Values of density and volume per atom for elemental crystals

Calculations with BEEF-vdW, performed in VASP, provide the density and volume per atom of the 7 elemental crystals shown below.

| crystal | density (g/cm³) | volume per atom (Å³) |
|---|---|---|
| C (P6_3/mmc) | 3.5 | 5.69 |
| Sn (diamond) | 5.2 | 37.93 |
| Sb (bcc) | 7.2 | 27.98 |
| Pb (fcc) | 10.4 | 33.02 |
| Ru (hcp) | 12.1 | 13.90 |
| Pt (fcc) | 20.3 | 15.93 |
| Os (hcp) | 22.1 | 14.31 |

Among these crystals, Os shows the highest density (22.1 g/cm³), while C shows the lowest (3.5 g/cm³). Knowing the volume per atom of a crystal in this table gives little indication of its density. Density equals the mean atomic mass divided by the volume per atom. With mass in u and volume in Å³, multiplying by 1.6605 gives the density in g/cm³.